### Single layers and their energy above the bulk and minimum direct gap

The calculations cover 11 single layers. They were run with r2SCAN+D3(BJ) in VASP. The table collects the resulting energy above the bulk and minimum direct gap.

```
crystal	energy above the bulk (J/m²)	minimum direct gap (eV)
ScAlCl6	0.183	4.4
InTe	0.234	2.0
Ga4TeSe3	0.248	2.1
Ti4BrN4Cl3	0.267	0.9
Ga2TeS	0.277	1.4
BaSnF4	0.291	5.0
BiSb3Te6	0.302	1.1
InBi2SbTe6	0.322	1.1
AlIn3Se4	0.324	2.4
Hg3AsSe3SI	0.358	2.2
Mo5Te2Se8	0.424	1.5
```

Of all crystals in the table, BaSnF4 has the largest minimum direct gap, at 5.0 eV. The smallest minimum direct gap belongs to Ti4BrN4Cl3, at 0.9 eV. There is no clear tendency linking the energy above the bulk to the minimum direct gap here. Among the crystals that contain tellurium, 6 in all, the mean minimum direct gap is 1.5 eV. Among the remaining ones it is 3.0 eV.